**Table of mean nearest-neighbour distance, density, lattice parameter c and minimum direct gap: crystals of space group Cc that contain phosphorus**

For this table we calculated the mean nearest-neighbour distance, density, lattice parameter c and minimum direct gap of 6 crystals of space group Cc that contain phosphorus, using PBE as implemented in CP2K.

```
crystal,mean nearest-neighbour distance (Å),density (g/cm³),c (Å),minimum direct gap (eV)
AsPO5,1.597,2.9,5.03,2.6
SbPO5,1.685,3.2,4.78,1.4
ZnSnAsP,2.471,4.8,7.17,0.2
Ga2BP3,2.122,3.9,6.28,1.6
AlGa2P3,2.384,3.4,6.75,1.8
BiPO5,1.626,5.2,4.53,2.1
```

The largest lattice parameter c in this set belongs to ZnSnAsP (7.17 Å). The smallest belongs to BiPO5 (4.53 Å). Crystals with a larger lattice parameter c tend to have a larger mean nearest-neighbour distance as well, though not in every case. One exception is AsPO5. Its lattice parameter c is larger than that of SbPO5 (5.03 Å against 4.78 Å), yet its mean nearest-neighbour distance is smaller (1.597 Å against 1.685 Å). Take AsPO5 5.03 Å, SbPO5 4.78 Å, BiPO5 4.53 Å: a single element moves down its group from one entry to the next, and the lattice parameter c goes down every time. The 3 crystals that contain oxygen have a mean lattice parameter c of 4.78 Å. The others average 6.73 Å.